# Calculated density, lattice parameter a and bulk modulus of crystals of space group Pmmm that contain iridium

The table below lists the calculated density, lattice parameter a and bulk modulus of 13 crystals of space group Pmmm that contain iridium. All values were obtained with PET-OMat-S in UPET 0.3.1.

\begin{tabular}{lrrr}
\hline
crystal & density (g/cm³) & a (Å) & bulk modulus (GPa) \\
\hline
Sc4AlInIr2 & 7.7 & 3.231 & 99 \\
AlCuIr & 9.5 & 2.814 & 147 \\
Al4NiCu2Ir & 7.7 & 2.956 & 148 \\
Mn2CuIr & 11.8 & 2.695 & 173 \\
MnAlNiIr & 10.5 & 3.314 & 184 \\
AlFeNiIr & 10.8 & 3.449 & 188 \\
Ni2AuIr & 15.5 & 2.731 & 192 \\
AlNiCuIr & 11.2 & 3.042 & 194 \\
Ni2CuIr & 12.8 & 2.613 & 202 \\
Co3Ni2IrRu2 & 11.8 & 3.606 & 213 \\
NbCoNiIr & 12.5 & 3.719 & 234 \\
TaCoRhIr & 15.8 & 3.791 & 267 \\
NiPtIr2 & 19.0 & 2.730 & 278 \\
\hline
\end{tabular}

There is a broad tendency for the bulk modulus to be higher in crystals whose density is higher. Compare Ni2AuIr with Co3Ni2IrRu2. The density is higher for Ni2AuIr (15.5 g/cm³ against 11.8 g/cm³), but the bulk modulus of Ni2AuIr is lower (192 GPa against 213 GPa). Ni2AuIr and TaCoRhIr have nearly the same density (15.5 g/cm³ and 15.8 g/cm³), but their bulk modulus differs clearly, at 192 GPa and 267 GPa.